# Computed formation energy and band gap across crystals that contain lead

This brief covers 13 crystals that contain lead. Their formation energy and band gap were calculated with PBE, run in VASP 6.6.1.

| crystal | formation energy (eV/atom) | band gap (eV) |
|---|---|---|
| Cd3Pb3Te5S (Pmmm) | -0.30 | 0.00 |
| Li2AlPb (P4/mmm) | -0.15 | 0.00 |
| ScTaPb4 (F222) | 0.20 | 0.00 |
| ZrNb2Pb3O9 (Cmm2) | -2.16 | 0.00 |
| Au2PbBiP (Amm2) | 0.11 | 0.00 |
| Si4Ge5Pb (I-4m2) | 0.12 | 0.00 |
| SnPb3S4 (Pm-3m) | -0.50 | 0.00 |
| GePb3 (P-4m2) | 0.27 | 0.00 |
| Mn5PbTe5Se (P3m1) | -0.13 | 0.00 |
| Cu2PbPN (P4/mmm) | 0.51 | 0.00 |
| Pb5Se3S2 (C2/m) | -0.56 | 0.45 |
| Ba4SnPb3S8 (P1) | -1.33 | 1.25 |
| Sr2TiPbO6 (Fm-3m) | -2.37 | 1.65 |

Where the formation energy is higher, the band gap is mostly smaller. Pb5Se3S2 and ZrNb2Pb3O9 run against this: Pb5Se3S2 has the higher formation energy (-0.56 eV/atom against -2.16 eV/atom), yet its band gap is larger, 0.45 eV against 0.00 eV. Values of formation energy range from -2.37 eV/atom for Sr2TiPbO6 to 0.51 eV/atom for Cu2PbPN.